Below are distance to the site's neighbours and change in volume per atom for 9 point defects in crystals that contain titanium. All numbers come from r2SCAN calculations run in VASP.

```
crystal     crystal structure                      defect  mean distance to neighbours (Å)  change in volume (%)
TiNbO4                   Imm2                     12.5% N                             1.96                  -1.0
Ti3Al                P6_3/mmc  Ge-doped, cell of 24 atoms                             2.84                  -0.7
TiMoCN                   P3m1   W-doped, cell of 36 atoms                             2.19                   0.5
Hf2Ti3NbN6               C2/m                     8.33% C                             2.19                   0.6
Ti3GeC2              P6_3/mmc                     8.33% B                             2.19                   0.7
Li2Ti6O13                C2/m                     7.69% N                             2.08                   1.2
TiO2                 I4_1/amd  Sc-doped, cell of 30 atoms                             2.07                   1.8
TiPtGe           half-Heusler   Y-doped, cell of 24 atoms                             2.72                   3.0
TiTaCN                    R3m   S-doped, cell of 28 atoms                             2.41                   3.8
```

For these entries, change in volume per atom and distance to the site's neighbours appear unrelated. Of all entries, S-doped TiTaCN has the largest change in volume per atom (3.8 %) and TiNbO4 with 12.5% N the smallest (-1.0 %).